**Computed maximum zone-centre phonon frequency without LO shift, density, minimum optical phonon frequency and volume per atom for crystals that contain phosphorus**

Here we look at 16 crystals that contain phosphorus. For each one, the maximum zone-centre phonon frequency without LO shift, density, minimum optical phonon frequency and volume per atom were computed with MACE-MPA-0, using MACE 0.3.16, and the results are collected in the table.

| crystal | structure | max. phonon at Γ, no LO shift (cm⁻¹) | density (g/cm³) | min. optical phonon at Γ (cm⁻¹) | volume per atom (Å³) |
|---|---|---|---|---|---|
| WP | I4_1md | 385 | 12.526 | 116.3 | 14.24 |
| In5As2P2N | R3m | 510 | 5.221 | 31.4 | 25.44 |
| AuSn2PO6 | Pmm2 | 696 | 6.888 | -409.9 | 13.53 |
| Ga5InAs3P3 | Pm | 348 | 4.666 | 56.0 | 23.17 |
| Al4As3P | Amm2 | 378 | 3.332 | 81.0 | 22.66 |
| Al4AsPTe3 | P-6m2 | 350 | 4.087 | -130.9 | 26.94 |
| Al2B4PN5 | P3m1 | 1125 | 3.068 | 58.0 | 8.94 |
| GaIn6P7 | R3 | 325 | 4.478 | 70.6 | 25.84 |
| AlGa4As4P | I-4m2 | 344 | 4.591 | 61.4 | 23.02 |
| Mg2SiSnP4 | C2 | 419 | 2.868 | 70.6 | 23.11 |
| Ca2SbPO6 | Fm-3m | 810 | 4.415 | -211.9 | 12.37 |
| BPO4 | I-4 | 1087 | 2.645 | 207.5 | 11.07 |
| V6PN2 | P-31m | 513 | 5.710 | 61.3 | 11.78 |
| Ni2PCl | P-4m2 | 362 | 4.595 | 96.2 | 16.61 |
| K2Ta2P3Cl3 | Amm2 | 314 | 4.589 | -29.2 | 23.13 |
| In4SbAsP2 | P-4m2 | 296 | 5.041 | 46.2 | 29.56 |

Plotting minimum optical phonon frequency against density for these crystals would give no clear trend. For density, the table runs from 2.645 g/cm³ for BPO4 up to 12.526 g/cm³ for WP. GaIn6P7 and Ca2SbPO6 have nearly the same density, 4.478 g/cm³ and 4.415 g/cm³, but clearly different minimum optical phonon frequency: 70.6 cm⁻¹ against -211.9 cm⁻¹. When you read this table, keep in mind that any phonon frequency listed as negative is really an imaginary frequency. If one appears, the structure is not stable in the form given here.